This table gathers calculated values of volume per atom, formation energy and band gap for 11 crystals of space group Amm2 that contain nitrogen. The calculations used r2SCAN+rVV10 and were run in the unnamed code. We list the mean atomic mass for reference. It follows from the formula.

```
crystal,volume per atom (Å³),formation energy (eV/atom),band gap (eV),mean atomic mass (u)
Hf3Ge3N4O6,12.41,-1.874,1.471,56.59
Ga2PN,18.00,0.034,0.000,46.11
InBPN,16.95,0.546,0.000,42.65
InB2PN2,13.82,-0.055,0.863,32.57
GaBPN,15.69,0.132,0.000,31.38
B4SbN3,15.14,-0.032,0.000,25.88
GaB2PN2,13.05,-0.311,1.199,25.06
AlBPN,15.25,-0.214,0.000,20.69
B4AsN3,11.00,-0.338,0.282,20.02
AlB2PN2,12.88,-0.542,1.111,17.93
B2PN,12.56,-0.275,1.119,16.65
```

The formation energy and the volume per atom broadly rise together: where the formation energy is higher, the volume per atom is mostly larger. An exception appears for InBPN and Ga2PN, where InBPN has the higher formation energy (0.546 eV/atom against 0.034 eV/atom) but a smaller volume per atom (16.95 Å³ against 18.00 Å³). The series AlBPN -0.214 eV/atom, GaBPN 0.132 eV/atom, InBPN 0.546 eV/atom shows a formation energy that increases at every step down the group.